The following table holds results for 9 crystals of two elements, namely their mean nearest-neighbour distance and minimum direct gap. These were computed with SCAN in VASP. The mean atomic mass is taken from the formula of each crystal and does not come from the calculations.

| crystal | mean nearest-neighbour distance (Å) | minimum direct gap (eV) | mean atomic mass (u) |
|---|---|---|---|
| SrTe (rock salt) | 3.351 | 2.88 | 107.61 |
| PbTe (NiAs type) | 3.271 | 0.30 | 167.40 |
| CdTe (wurtzite) | 2.829 | 1.01 | 120.00 |
| AgCl (rock salt) | 2.760 | 3.50 | 71.66 |
| KF (rock salt) | 2.648 | 6.89 | 29.05 |
| SrH2 (fluorite) | 2.532 | 3.26 | 29.88 |
| Sn3N4 (Fd-3m) | 2.122 | 0.82 | 58.88 |
| MnN (zinc blende) | 1.830 | 0.59 | 34.47 |
| B2O3 (Cmc2_1) | 1.423 | 9.60 | 13.92 |

Of the crystals in the table, SrTe has the largest mean nearest-neighbour distance, at 3.351 Å, and B2O3 has the smallest, at 1.423 Å. Across most of the table, the crystals with a higher mean atomic mass are also the ones with a larger mean nearest-neighbour distance. KF and Sn3N4 are one counterexample. The mean atomic mass of Sn3N4 (58.88 u) is higher than that of KF (29.05 u), but the mean nearest-neighbour distance of Sn3N4 (2.122 Å) is smaller than that of KF (2.648 Å).